Band gap, net spin moment per atom and formation energy of crystals of space group Amm2 that contain oxygen

This entry records band gap, net spin moment per atom and formation energy for 10 crystals of space group Amm2 that contain oxygen. None of the values are measured: each comes from a PBE calculation in GPAW.

<table>
<tr><th>crystal</th><th>band gap (eV)</th><th>net moment per atom (μB)</th><th>formation energy (eV/atom)</th></tr>
<tr><td>LaLu2FeO6</td><td>0.9</td><td>0.5</td><td>−2.8162</td></tr>
<tr><td>ZrHf2MoO8</td><td>0.8</td><td>0.2</td><td>−2.9417</td></tr>
<tr><td>KHf2FeO6</td><td>0.6</td><td>0.5</td><td>−2.4127</td></tr>
<tr><td>Ba4Nb2AlFeO12</td><td>0.4</td><td>0.2</td><td>−2.6701</td></tr>
<tr><td>MgFeS2O8</td><td>0.2</td><td>0.3</td><td>−1.5413</td></tr>
<tr><td>KScRu2O6</td><td>0.0</td><td>0.2</td><td>−1.5185</td></tr>
<tr><td>BaCaRu2O6</td><td>0.0</td><td>0.4</td><td>−1.7023</td></tr>
<tr><td>Ba2NbFeO6</td><td>0.0</td><td>0.4</td><td>−2.4830</td></tr>
<tr><td>Ba3ZrRuSnO9</td><td>0.0</td><td>0.1</td><td>−2.3905</td></tr>
<tr><td>NbFePb2O6</td><td>0.0</td><td>0.4</td><td>−1.6883</td></tr>
</table>

There is a general tendency in the table for a larger band gap to go with a lower formation energy, although it does not hold for every pair. MgFeS2O8 goes against this: its band gap is larger than that of Ba2NbFeO6 (0.2 eV against 0.0 eV), yet its formation energy is higher (−1.5413 eV/atom against −2.4830 eV/atom). Averaged over the 3 crystals that contain ruthenium, the formation energy is −1.8704 eV/atom. For the remainder the average is −2.3648 eV/atom. The highest formation energy in the table belongs to KScRu2O6 (−1.5185 eV/atom), and the lowest to ZrHf2MoO8 (−2.9417 eV/atom).

PBE tends to give band gaps below the measured values.